The table lists the minimum direct gap, electron affinity and ionisation energy of 10 films with (11-20) faces. I calculated all values with PBE in GPAW.

| crystal | crystal structure | film | minimum direct gap (eV) | electron affinity (eV) | ionisation energy (eV) |
|---|---|---|---|---|---|
| ScAlAs2(11-20) | R-3m | 7.6 Å | 0.265 | 4.129 | 4.280 |
| BiSb(11-20) | R3m | 6.7 Å | 0.599 | 4.311 | 4.580 |
| Cd3Hg3Te2Se4(11-20) | – | 7 Å, Se at the surface | 0.800 | 4.658 | 5.459 |
| Al2CuAgO4(11-20) | P-6m2 | 7.3 Å | 1.034 | 3.601 | 4.625 |
| GeSnTeS(11-20) | R3m | 4.2 Å | 1.411 | 3.779 | 4.837 |
| Cd2TeSe(11-20) | P3m1 | 9.1 Å | 1.482 | 4.108 | 5.590 |
| AlIn2P3(11-20) | P3m1 | 8.2 Å | 1.570 | 3.956 | 5.435 |
| Mg2GeSe3(11-20) | P-3m1 | 3.9 Å | 2.075 | 3.574 | 5.649 |
| RbLuSe2(11-20) | R-3m | 4.2 Å | 2.486 | 2.543 | 5.028 |
| La2WO6(11-20) | R-3 | 9.6 Å | 2.972 | 2.835 | 5.806 |

In this set, La2WO6(11-20) has the largest minimum direct gap and ScAlAs2(11-20) the smallest minimum direct gap, with values of 2.972 eV and 0.265 eV. The minimum direct gap and the electron affinity tend to move in opposite directions in this set.

Against this trend, Cd3Hg3Te2Se4(11-20) has an electron affinity of 4.658 eV, which is larger than the 4.129 eV of ScAlAs2(11-20), although its minimum direct gap of 0.800 eV is larger than the 0.265 eV of ScAlAs2(11-20). Crystals that contain aluminium (3 of them) average 0.956 eV in minimum direct gap, while the others average 1.689 eV.